Crystals that contain fluorine: density and volume per atom

Here we list density and volume per atom for 18 crystals that contain fluorine. The calculations used PBE and were run in VASP. The mean atomic mass is not a calculated result. It follows from the formula.

\begin{tabular}{lrrr}
\hline
crystal & mean atomic mass (u) & density (g/cm³) & volume per atom (Å³) \\
\hline
Re3F (Fm-3m) & 144.41 & 17.1 & 14.0 \\
NbBiF (P4/mmm) & 106.96 & 8.4 & 21.1 \\
IrF (P4/mmm) & 105.61 & 13.6 & 12.8 \\
Y2F (CdI2 type) & 65.60 & 4.9 & 22.3 \\
LaNb2F3 (P-3m1) & 63.62 & 5.4 & 19.7 \\
WCl2F2 (I4/mmm) & 58.55 & 7.1 & 13.7 \\
YPdF2 (P-3m1) & 58.33 & 5.3 & 18.2 \\
LaScF2 (Fd-3m) & 55.47 & 3.6 & 25.4 \\
Ga2F (P6\_3mc) & 52.81 & 5.4 & 16.4 \\
LaZrO3F (P2/m) & 49.52 & 6.1 & 13.5 \\
Zr2OF2 (P4/mbm) & 47.29 & 5.1 & 15.5 \\
PbF6 (Im-3m) & 45.88 & 4.4 & 17.1 \\
Na3TeF (Pm-3m) & 43.11 & 3.4 & 21.2 \\
K3BaF5 (P-62m) & 38.85 & 3.0 & 21.7 \\
CrF (CsCl type) & 35.50 & 4.3 & 13.7 \\
InH2F3 (P6/mmm) & 28.97 & 3.8 & 12.7 \\
Al2SiF2 (P6\_3/mmc) & 24.01 & 2.9 & 13.7 \\
MgF (rock salt) & 21.65 & 2.4 & 14.7 \\
\hline
\end{tabular}

As a rule of thumb, a higher density comes with a higher mean atomic mass in this table. Some crystals do not follow it. One exception is LaZrO3F. It has a higher density than Y2F (6.1 g/cm³ against 4.9 g/cm³), but its mean atomic mass is lower (49.52 u against 65.60 u).

Y2F has heavier atoms than LaZrO3F, but a lower density. The atoms in Y2F are spread over more space: 22.3 Å³ per atom, compared with 13.5 Å³. That accounts for the difference. The highest density belongs to Re3F (17.1 g/cm³). The lowest density belongs to MgF (2.4 g/cm³).

Measured volumes are usually a little smaller than those from PBE. As a result, PBE densities are slightly low.